A comparison of ionisation energy, band gap and electron affinity across films with (11-20) faces

This section turns to 8 films with (11-20) faces, whose ionisation energy, band gap and electron affinity were computed with r2SCAN as implemented in GPAW and are listed in the table that follows. The calculations start from crystal structures that had already been relaxed with PBE.

```json
[
  {"crystal": "Zn2SeS(11-20)", "crystal structure": "P3m1", "film": "5.9 Å", "ionisation energy (eV)": 6.35, "band gap (eV)": 2.947, "electron affinity (eV)": 3.4},
  {"crystal": "GaAlP2(11-20)", "crystal structure": "R3m", "film": "5.8 Å", "ionisation energy (eV)": 5.81, "band gap (eV)": 0.774, "electron affinity (eV)": 5.0},
  {"crystal": "LiBC(11-20)", "crystal structure": "P6_3/mmc", "film": "6.9 Å", "ionisation energy (eV)": 4.60, "band gap (eV)": 1.310, "electron affinity (eV)": 3.3},
  {"crystal": "Ge(11-20)", "crystal structure": "R-3", "film": "7.5 Å, H-capped", "ionisation energy (eV)": 4.84, "band gap (eV)": 1.240, "electron affinity (eV)": 3.6},
  {"crystal": "CaCuP(11-20)", "crystal structure": "P6_3/mmc", "film": "6.1 Å", "ionisation energy (eV)": 4.25, "band gap (eV)": 0.752, "electron affinity (eV)": 3.5},
  {"crystal": "GeTe(11-20)", "crystal structure": "–", "film": "13 Å, Ge at the surface", "ionisation energy (eV)": 4.93, "band gap (eV)": 0.827, "electron affinity (eV)": 4.1},
  {"crystal": "SiGe(11-20)", "crystal structure": "wurtzite", "film": "5.9 Å, H-capped", "ionisation energy (eV)": 5.27, "band gap (eV)": 2.455, "electron affinity (eV)": 2.8},
  {"crystal": "SiGe3(11-20)", "crystal structure": "P3m1", "film": "12.0 Å, H-capped", "ionisation energy (eV)": 4.59, "band gap (eV)": 1.130, "electron affinity (eV)": 3.5}
]
```

Within this set, Zn2SeS(11-20) has the largest band gap, at 2.947 eV, whereas CaCuP(11-20) has the smallest band gap, at 0.752 eV. Looking across the table, the electron affinity is mostly smaller where the band gap is larger, even if this does not hold for every pair of crystals. The comparison between GeTe(11-20) and CaCuP(11-20) does not fit this picture. The band gap of GeTe(11-20) is 0.827 eV, larger than the 0.752 eV of CaCuP(11-20), but the electron affinity of GeTe(11-20) is larger, at 4.1 eV compared with 3.5 eV.